**Calculated formation energy and volume per atom for crystals that contain aluminium**

This table collects calculated values for 19 crystals that contain aluminium. The properties shown are formation energy and volume per atom, and every value comes from PET-OMAD-S+D3(BJ) calculations in UPET.

| crystal | formation energy (eV/atom) | volume per atom (Å³) |
|---|---|---|
| GaAlN2 (Pmc2_1) | −1.118 | 10.7 |
| AlIn2As3 (C222) | −0.197 | 25.5 |
| Sc2AlGaB2N6 (Cm) | −1.171 | 9.8 |
| AlAgSeS (Cc) | −0.642 | 21.5 |
| Al5BN6 (R32) | −1.316 | 9.3 |
| AlGa2As2P (P3m1) | −0.327 | 21.3 |
| InAlN2 (Pna2_1) | −0.809 | 12.5 |
| Al4SbAs3 (P-43m) | −0.255 | 23.7 |
| AlP (wurtzite) | −0.507 | 20.0 |
| AlInBN3 (Cm) | −0.747 | 9.9 |
| AlB3Sb3As (R3m) | 0.366 | 18.8 |
| Al5In3N8 (P3m1) | −0.896 | 12.1 |
| AlIn3As2P2 (Fmm2) | −0.208 | 24.6 |
| Al5Ga3In4As6P6 (P1) | −0.276 | 22.5 |
| Al2SbAs (Ima2) | −0.165 | 25.1 |
| Al3In2As5 (Imm2) | −0.261 | 24.1 |
| Al2GaB3N6 (Amm2) | −0.328 | 10.9 |
| Al4Se3S3 (P2/m) | −0.958 | 18.7 |
| AlB2N3 (Imm2) | −1.255 | 7.2 |

Of all the crystals in the table, AlB3Sb3As has the highest formation energy, at 0.366 eV/atom, and Al5BN6 has the lowest formation energy, at −1.316 eV/atom. Comparing any two crystals in the table, the one with the larger volume per atom will usually have the higher formation energy too. This is a general pattern rather than a rule without exceptions. We can see an exception when we compare Al3In2As5 with AlB3Sb3As. Al3In2As5 has the larger volume per atom (24.1 Å³ against 18.8 Å³), and yet its formation energy of −0.261 eV/atom is lower than the 0.366 eV/atom of AlB3Sb3As. The 8 crystals that contain arsenic have a mean formation energy of −0.165 eV/atom, while the rest have a mean of −0.886 eV/atom.